### Crystals of four elements: formation energy, shear modulus and mean nearest-neighbour distance

The formation energy, shear modulus and mean nearest-neighbour distance of 15 crystals of four elements are given below. Each value is a calculated result. The calculations used PET-OMat-S in UPET 0.3.1.

```
crystal      structure  formation energy (eV/atom)  shear modulus (GPa)  mean nearest-neighbour distance (Å)
Fe2Co3Ni2Pt        R3m                      0.0294                87.33                               2.4805
HfNbSiC         P4/mmm                     -0.0984                78.04                               2.4473
Mg2SiSnN4           Pc                     -0.7667                77.24                               1.9180
Ni5Pt2IrSi8         Pm                     -0.5491                73.94                               2.3220
Al6CoNi4Pt      P4/mmm                     -0.6884                66.96                               2.5096
Ni3PdPt4Si8         Pm                     -0.5741                66.63                               2.3704
Al2Ga4As3P3         Cm                     -0.4249                43.04                               2.4111
Pd3Pt2IrGe3         Pm                     -0.3870                42.78                               2.5166
Ni2Pt2SiGe3       I4mm                     -0.3033                41.27                               2.4660
AgAu2Pd2Pt        Amm2                     -0.0466                41.15                               2.8310
Ni3Pt5Si3Ge         Pm                     -0.5023                31.91                               2.3719
AlGa2In2As5        R3m                     -0.2964                30.67                               2.5229
TaVTeSe7            P1                     -0.4215                29.09                               2.6284
KLiMnS2          I-4m2                     -1.0633                10.59                               2.6461
Cs2LuAuI6       P4/mmm                     -1.2509                 3.53                               3.1541
```

The mean nearest-neighbour distance mostly falls as the shear modulus grows. A few crystals may break this pattern. An exception: Fe2Co3Ni2Pt has a shear modulus of 87.33 GPa, above the 66.63 GPa of Ni3PdPt4Si8. Its mean nearest-neighbour distance, 2.4805 Å, is larger than the 2.3704 Å of Ni3PdPt4Si8. Fe2Co3Ni2Pt has the highest shear modulus in the table, at 87.33 GPa. Cs2LuAuI6 has the lowest, at 3.53 GPa. Whether each of these crystals can be made remains open. Such calculations do not answer it. Some exist only on paper.